# Volume per atom and density of crystals that contain zinc

This table holds the calculated volume per atom and density of 16 crystals that contain zinc. The calculations were done in VASP at the PBE level.

\begin{tabular}{lrr}
\hline
crystal & volume per atom (Å³) & density (g/cm³) \\
\hline
ZnPb3Te4 (R-3m) & 32.341 & 7.68 \\
Zn2CdHgO4 (P3m1) & 14.861 & 7.09 \\
Zn3Te2S (P-3m1) & 21.491 & 6.23 \\
Zn4Hg4SeS7 (P3m1) & 23.916 & 5.93 \\
ZnAl2PbO6 (P-6m2) & 11.947 & 5.87 \\
Zn4Te2SeS (P4mm) & 22.486 & 5.79 \\
Zn2SnO3 (Cmc2\_1) & 14.210 & 5.79 \\
ZnNi2O4 (spinel) & 10.141 & 5.77 \\
MgZn3Pb2S6 (P4/mmm) & 21.773 & 5.26 \\
ZnCdF4 (Cmmm) & 14.115 & 4.98 \\
TiZnCO (R3m) & 12.884 & 4.55 \\
Cu2ZnSnS4 (I-42m) & 20.435 & 4.46 \\
Zn4SeS3 (P-43m) & 20.998 & 4.32 \\
Mg3ZnO4 (R3m) & 9.826 & 4.27 \\
ZnAl2Se4 (Ama2) & 24.924 & 4.14 \\
Mg14ZnAl (Amm2) & 21.794 & 2.06 \\
\hline
\end{tabular}

Looking at the volume per atom column, the values range from 9.826 Å³ for Mg3ZnO4 up to 32.341 Å³ for ZnPb3Te4. For these crystals, the density and the volume per atom appear to be unrelated. Density equals mean atomic mass over volume per atom. If the mass is given in u and the volume in Å³, a factor of 1.6605 converts the ratio to g/cm³. The density is almost equal for Zn4SeS3 (4.32 g/cm³) and Mg3ZnO4 (4.27 g/cm³). Their volume per atom differs clearly, with 20.998 Å³ against 9.826 Å³. Among the entries, 6 crystals contain oxygen. Their volume per atom averages 12.312 Å³, and that of the other crystals 22.427 Å³.